### A table of elastic constant C11 and minimum optical phonon frequency for crystals of space group R3m

The table lists the elastic constant C11 and minimum optical phonon frequency of 17 crystals of space group R3m, calculated with MACE-MPA-0 in MACE 0.3.16. The mean atomic mass requires no calculation, since the formula alone fixes it.

```
crystal	C11 (GPa)	min. optical phonon at Γ (cm⁻¹)	mean atomic mass (u)
Ti7NbC4	253	171.44	39.67
SrSnO2	84	101.14	59.58
FeCoNi2	328	97.20	58.04
ScAgPBr	80	81.13	65.93
InBAsN	115	80.07	53.64
ScB4N5	547	69.97	15.82
MgTiNi2Bi2	129	65.39	101.25
MgCo4O5	218	62.39	34.00
CoAgSO	127	47.19	53.72
Li4HgRh2Pb	109	43.44	80.17
Li2AlAuAs2	90	40.91	64.61
GaInS2	62	35.14	62.17
Al3In2As3N2	46	32.84	56.34
KAgO	36	22.72	54.32
In5B2Sb7	67	18.93	103.43
LiAgIBr	27	17.30	80.40
YGe3H3O6	44	-81.27	31.22
```

At the top of the elastic constant C11 scale stands ScB4N5 with 547 GPa, at the bottom LiAgIBr with 27 GPa. Ordered by elastic constant C11, the crystals fall roughly into the same order of minimum optical phonon frequency.

MgCo4O5 is an exception: its elastic constant C11 is higher than that of SrSnO2 (218 GPa against 84 GPa), yet its minimum optical phonon frequency is lower (62.39 cm⁻¹ against 101.14 cm⁻¹). Of the crystals listed, 3 contain boron. Their elastic constant C11 averages 243 GPa, that of the others 117 GPa.

A negative number among the tabulated phonon frequencies stands for an imaginary mode. Such a mode signals that this form of the structure is not stable.